## Point defects in crystals that contain molybdenum and their calculated change in volume per atom and distance to the site's neighbours

The change in volume per atom and distance to the site's neighbours of the 15 point defects in crystals that contain molybdenum in the following table are calculated values, obtained with PET-OMat-S+D3(BJ) as implemented in UPET 0.3.1.

```json
[
  {"crystal": "W3MoSe5S3", "crystal structure": "P3m1", "defect": "Bi-doped, cell of 36 atoms", "change in volume (%)": 1.20, "mean distance to neighbours (Å)": 2.8682},
  {"crystal": "WMoTeSe3", "crystal structure": "P3m1", "defect": "Bi-doped, cell of 24 atoms", "change in volume (%)": 4.76, "mean distance to neighbours (Å)": 2.8054},
  {"crystal": "Mo2TeSe3", "crystal structure": "P3m1", "defect": "Bi-doped, cell of 24 atoms", "change in volume (%)": 4.67, "mean distance to neighbours (Å)": 2.8047},
  {"crystal": "WMoTe2S2", "crystal structure": "P3m1", "defect": "25% Sb", "change in volume (%)": 4.07, "mean distance to neighbours (Å)": 2.7792},
  {"crystal": "WMoTe2Se2", "crystal structure": "P3m1", "defect": "I-doped, cell of 24 atoms", "change in volume (%)": 0.36, "mean distance to neighbours (Å)": 2.7291},
  {"crystal": "MoTeSe", "crystal structure": "P-6m2", "defect": "Br-doped, cell of 24 atoms", "change in volume (%)": 1.01, "mean distance to neighbours (Å)": 2.6113},
  {"crystal": "W2Mo2TeS7", "crystal structure": "P3m1", "defect": "Sb-doped, cell of 36 atoms", "change in volume (%)": 2.36, "mean distance to neighbours (Å)": 2.6033},
  {"crystal": "MoSeS", "crystal structure": "Cm", "defect": "12.5% Br", "change in volume (%)": 1.29, "mean distance to neighbours (Å)": 2.5995},
  {"crystal": "W2Mo2Se3S5", "crystal structure": "P3m1", "defect": "Br-doped, cell of 36 atoms", "change in volume (%)": 0.01, "mean distance to neighbours (Å)": 2.5887},
  {"crystal": "MoSe2", "crystal structure": "P6_3/mmc", "defect": "12.5% Nb, +3% biaxial strain in the (0001) plane", "change in volume (%)": -0.33, "mean distance to neighbours (Å)": 2.5850},
  {"crystal": "WMoSe2S2", "crystal structure": "P3m1", "defect": "Sc-doped, cell of 24 atoms", "change in volume (%)": 1.12, "mean distance to neighbours (Å)": 2.5441},
  {"crystal": "Mo4Se3S5", "crystal structure": "P3m1", "defect": "Ta-doped, cell of 36 atoms", "change in volume (%)": 0.35, "mean distance to neighbours (Å)": 2.4362},
  {"crystal": "WMoS4", "crystal structure": "Pmma", "defect": "Re-doped, cell of 24 atoms", "change in volume (%)": -0.16, "mean distance to neighbours (Å)": 2.3931},
  {"crystal": "WMo3SeS7", "crystal structure": "P3m1", "defect": "11.1% Re", "change in volume (%)": -0.10, "mean distance to neighbours (Å)": 2.3890},
  {"crystal": "MoTeS", "crystal structure": "P6_3mc", "defect": "12.5% N", "change in volume (%)": -0.70, "mean distance to neighbours (Å)": 2.0054}
]
```

Among the entries, Bi-doped WMoTeSe3 has the largest change in volume per atom at 4.76 %, while MoTeS with 12.5% N has the smallest, at -0.70 %. There is a general tendency for the change in volume per atom to be larger in crystals whose distance to the site's neighbours is larger. Bi-doped W3MoSe5S3 and WMoTe2S2 with 25% Sb go against this: Bi-doped W3MoSe5S3 has the larger distance to the site's neighbours of the two (2.8682 Å against 2.7792 Å), yet its change in volume per atom is smaller (1.20 % against 4.07 %). For the 7 crystals that contain tellurium, the mean change in volume per atom comes to 2.36 %, and for the others to 0.42 %. Sb-doped W2Mo2TeS7 and MoSe2 with 12.5% Nb have nearly the same distance to the site's neighbours, 2.6033 Å and 2.5850 Å, but clearly different values of the change in volume per atom, 2.36 % and -0.33 %.